Crystals of three elements: elastic constant C33 and mean nearest-neighbour distance

The table lists the elastic constant C33 and mean nearest-neighbour distance of 11 crystals of three elements, calculated with PET-OMat-S in UPET. The mean atomic mass is not a calculated result but follows directly from the chemical formula.

| crystal | C33 (GPa) | mean atomic mass (u) | mean nearest-neighbour distance (Å) |
|---|---|---|---|
| Ge3SeS2 (P-3m1) | 86.75 | 60 | 2.744 |
| Zr2PC (P-3m1) | 232.59 | 56 | 2.442 |
| CoNiCu (I4mm) | 228.97 | 60 | 2.459 |
| ZrMo5N6 (P-3m1) | 400.63 | 55 | 2.159 |
| In2Pd2Bi (P3m1) | 93.08 | 130 | 2.804 |
| Ni4HgGe (P-6m2) | 284.22 | 85 | 2.445 |
| MnFeSb (P4/nmm) | 151.98 | 78 | 2.559 |
| CoSnO3 (R3c) | 225.97 | 45 | 2.063 |
| LaOs3Si2 (P6/mmm) | 309.84 | 128 | 2.604 |
| PdPtTe2 (P-3m1) | 130.78 | 139 | 2.820 |
| Zn2NiPd (P4/mmm) | 155.16 | 74 | 2.553 |

- Among the listed crystals, the elastic constant C33 is highest for ZrMo5N6 (400.63 GPa) and lowest for Ge3SeS2 (86.75 GPa).
- A higher elastic constant C33 is mostly accompanied by a smaller mean nearest-neighbour distance in this table.
- LaOs3Si2 and CoSnO3 do not follow this trend. LaOs3Si2 has the higher elastic constant C33 (309.84 GPa against 225.97 GPa), but its mean nearest-neighbour distance is larger (2.604 Å against 2.063 Å).
- The 3 crystals that contain palladium have a mean elastic constant C33 of 126.34 GPa, compared with 240.12 GPa for the others.